## Minimum direct gap, ionisation energy and electron affinity of films that contain silicon, calculated values

Below are 8 films that contain silicon with their minimum direct gap, ionisation energy and electron affinity. The values were calculated with AM05, using SIESTA. Structure relaxation was done earlier, with r2SCAN.

```
crystal,crystal structure,film,minimum direct gap (eV),ionisation energy (eV),electron affinity (eV)
Ti2Pt2SiGe(11-20),R3m,10.4 Å,0.151,3.9,3.732
Si2Ge3Sn(010),Imm2,"18.2 Å, H-capped",0.587,4.0,3.403
Si3Sn(100),C2/m,"13.2 Å, H-capped",0.910,4.5,3.664
ZnSiAsP(010),Cc,11.6 Å,1.093,5.2,4.395
SiGe2(101),I4_1/amd,"11.6 Å, H-capped",1.137,4.2,3.165
SiGeO4(001),P2_1/c,9.4 Å,2.560,6.9,4.322
Y2Si2O7(010),P2_1/c,5.4 Å,3.898,5.9,1.974
SiO2(001),C2/c,3.4 Å,4.984,8.4,3.516
```

The minimum direct gap is largest for SiO2(001) (4.984 eV) and smallest for Ti2Pt2SiGe(11-20) (0.151 eV). Crystals with a higher ionisation energy mostly have a larger minimum direct gap as well, though not without exceptions. An exception is Si3Sn(100): its ionisation energy is higher than that of SiGe2(101) (4.5 eV against 4.2 eV), yet its minimum direct gap is smaller (0.910 eV against 1.137 eV). The mean minimum direct gap is 3.814 eV for the 3 crystals that contain oxygen and 0.776 eV for the remainder.